## Crystals that contain tungsten: formation energy, volume per atom and Fermi velocity

For 7 crystals that contain tungsten, the formation energy, volume per atom and Fermi velocity below were calculated with WC in SIESTA 5.4.2.

| crystal | structure | formation energy (eV/atom) | volume per atom (Å³) | mean Fermi velocity (×10⁵ m/s) |
|---|---|---|---|---|
| AgW3 | Cmmm | 0.318 | 16.1 | 5.293 |
| NbW | Cmmm | −0.058 | 16.6 | 7.667 |
| NbWMo2 | P2/m | −0.071 | 16.0 | 7.542 |
| TiWGe2 | Pmm2 | −0.162 | 15.6 | 5.795 |
| AlNi2W | Heusler | −0.178 | 12.6 | 3.996 |
| VWN2 | P3m1 | −0.831 | 11.2 | 1.927 |
| TiWCN | R3m | −0.926 | 10.0 | 6.233 |

Where the volume per atom is larger, the formation energy tends to be higher as well. An exception: NbW has a larger volume per atom than AgW3 (16.6 Å³ against 16.1 Å³), and still its formation energy of −0.058 eV/atom is lower than that of AgW3, 0.318 eV/atom. The formation energy ranges from −0.926 eV/atom for TiWCN to 0.318 eV/atom for AgW3.